For 6 crystals that contain phosphorus, the effective electron mass and effective hole mass were calculated with PBE+D3, using VASP. The results are gathered in the table below. The crystal structures were relaxed beforehand with PBEsol, a different method from the one used for these values. Unlike the other columns, the mean atomic mass does not come from the calculations but from the formula of each crystal.

| crystal | structure | electron mass (mₑ) | hole mass (mₑ) | mean atomic mass (u) |
|---|---|---|---|---|
| AlIn4As3P2 | I-4m2 | 0.04 | 0.090 | 77 |
| Sr3PCl3 | Pm-3m | 0.42 | 0.405 | 57 |
| AlInPBr | Pm | 0.35 | 0.644 | 63 |
| Al2PBr | Pmn2_1 | 0.97 | 1.367 | 41 |
| Al4AsP3 | Amm2 | 0.31 | 0.311 | 34 |
| SnPI | Cm | 0.23 | 0.629 | 92 |

If we compare the effective hole mass with the effective electron mass, we see a general tendency for a larger effective hole mass to come with a larger effective electron mass. AlInPBr and Sr3PCl3 are one example that goes against this tendency. AlInPBr has the larger effective hole mass (0.644 mₑ against 0.405 mₑ), but its effective electron mass is smaller: 0.35 mₑ against 0.42 mₑ. The effective electron mass ranges from 0.04 mₑ for AlIn4As3P2 to 0.97 mₑ for Al2PBr.